Crystals of space group P3m1: elastic constant C11, longitudinal speed of sound and density

Given: the elastic constant C11, longitudinal speed of sound and density of 17 crystals of space group P3m1, as calculated with MACE-MPA-0 in MACE. Calculations of this kind do not show whether all of these crystals can be made, and some exist only on paper.

| crystal | C11 (GPa) | longitudinal speed of sound (km/s) | density (g/cm³) |
|---|---|---|---|
| Hg3TeSeS | 61.2 | 2.80 | 7.3 |
| Cd3TeSeS | 61.2 | 3.34 | 5.1 |
| AlGaIn2Sb4 | 73.1 | 3.74 | 5.1 |
| BaGaGeH | 87.5 | 3.76 | 5.4 |
| In3SbAsP | 80.5 | 3.80 | 5.2 |
| GaIn2As3 | 87.8 | 3.97 | 5.2 |
| Zn3TeSeS | 85.4 | 4.06 | 4.9 |
| Zn6TeSe2S3 | 95.4 | 4.39 | 4.7 |
| Zn3HgO4 | 144.2 | 4.42 | 7.0 |
| AlCoAg | 168.9 | 4.63 | 7.5 |
| ZnCu3S4 | 107.5 | 4.90 | 4.3 |
| LuScAl2O6 | 299.8 | 5.29 | 5.1 |
| MgGeAsN | 157.2 | 5.52 | 4.2 |
| Co3Ni4Cu | 329.5 | 5.83 | 8.9 |
| Al3NiIrRu | 350.8 | 6.02 | 9.1 |
| TaV2CN2 | 458.9 | 6.48 | 9.2 |
| Mg3ZnO4 | 195.5 | 7.35 | 3.4 |

Mg3ZnO4 has the highest longitudinal speed of sound in the table, 7.35 km/s. Hg3TeSeS has the lowest longitudinal speed of sound, 2.80 km/s. Where the elastic constant C11 is higher, the longitudinal speed of sound tends to be higher as well. Compare Co3Ni4Cu and Mg3ZnO4: Co3Ni4Cu has the higher elastic constant C11 (329.5 GPa, 195.5 GPa), but the lower longitudinal speed of sound (5.83 km/s, 7.35 km/s). Averaged over the 4 crystals that contain selenium, the longitudinal speed of sound is 3.65 km/s, against 5.05 km/s for the others.